Crystals of space group P4/nmm: minimum direct gap and volume per atom

For 8 crystals of space group P4/nmm we calculated the minimum direct gap and volume per atom with TPSS, using VASP, and collected the results in the table below. Keep in mind that the mean atomic mass is fixed by the formula alone and is not a calculated result.

```
crystal,mean atomic mass (u),minimum direct gap (eV),volume per atom (Å³)
CsLiTe,89,2.634,36.2
WO3,58,0.514,14.2
KLiTe,58,2.677,30.7
SrZnPF,51,1.005,18.3
SrZnNF,47,1.304,14.4
KLaTiO4,41,2.639,14.4
GaAlN2,31,2.316,9.0
ScAlN2,25,0.275,10.1
```

Of the crystals listed, CsLiTe has the largest volume per atom (36.2 Å³) and GaAlN2 the smallest (9.0 Å³). As a rule, the mean atomic mass is higher where the volume per atom is larger. This is a tendency, not a strict law.

SrZnPF and WO3 are an example where the tendency fails: the volume per atom of SrZnPF is larger (18.3 Å³ against 14.2 Å³), and still its mean atomic mass, 51 u, is lower than the 58 u found for WO3. On average, the volume per atom is 11.2 Å³ for the 3 crystals that contain nitrogen, and 22.8 Å³ for the rest. These results do not establish that every crystal in the set can be made, and some of them exist only on paper.